Calculated formation energy, maximum zone-centre phonon frequency without LO shift and minimum optical phonon frequency for crystals that contain antimony

Calculations with r2SCAN in VASP gave the formation energy, maximum zone-centre phonon frequency without LO shift and minimum optical phonon frequency of 12 crystals that contain antimony shown in the table. Unlike the other columns, mean atomic mass does not come from the calculations but from the formula.

| crystal | structure | formation energy (eV/atom) | max. phonon at Γ, no LO shift (cm⁻¹) | mean atomic mass (u) | min. optical phonon at Γ (cm⁻¹) |
|---|---|---|---|---|---|
| KCdSb | P4/nmm | −0.5178 | 144.99 | 91.09 | 26.3 |
| In7Au4Sb | P-43m | −0.2705 | 145.57 | 142.78 | 48.3 |
| In3AuSb2Te2 | P-4m2 | −0.2664 | 179.26 | 130.02 | 17.9 |
| Ga4SbAs3 | P-43m | −0.3707 | 254.67 | 78.18 | 75.5 |
| Ga3SbAs2 | P3m1 | −0.3467 | 261.00 | 80.13 | 48.5 |
| In3SbAsP | Cm | −0.3121 | 305.39 | 95.35 | 47.2 |
| Al2InSb3 | Imm2 | −0.2506 | 310.99 | 89.01 | 52.4 |
| Li3Sb | Fm-3m | −0.7526 | 345.24 | 35.65 | 167.0 |
| Al2SbP | P3m1 | −0.4012 | 417.63 | 51.67 | 76.2 |
| Al4Sb3N | P-43m | −0.2344 | 475.42 | 60.90 | 79.1 |
| GaB2SbAs2 | P3m1 | 0.0549 | 634.98 | 60.49 | 71.0 |
| AlBSbN | R3m | 0.0463 | 791.19 | 43.39 | 89.7 |

Of all entries, AlBSbN has the highest maximum zone-centre phonon frequency without LO shift, at 791.19 cm⁻¹, and KCdSb the lowest, at 144.99 cm⁻¹. In most cases, the higher the maximum zone-centre phonon frequency without LO shift, the lower the mean atomic mass. One exception: maximum zone-centre phonon frequency without LO shift is 634.98 cm⁻¹ for GaB2SbAs2 and 345.24 cm⁻¹ for Li3Sb, while mean atomic mass is 60.49 u for GaB2SbAs2 and 35.65 u for Li3Sb, so the mean atomic mass of GaB2SbAs2 is higher despite its higher maximum zone-centre phonon frequency without LO shift. The tendency also fails for In3AuSb2Te2 relative to KCdSb. With maximum zone-centre phonon frequency without LO shift values of 179.26 cm⁻¹ and 144.99 cm⁻¹, In3AuSb2Te2 has the higher maximum zone-centre phonon frequency without LO shift, whereas its mean atomic mass of 130.02 u is higher than the value of 91.09 u for KCdSb. For the 4 entries that contain aluminium, the mean maximum zone-centre phonon frequency without LO shift is 498.81 cm⁻¹. It is 283.89 cm⁻¹ for all other entries.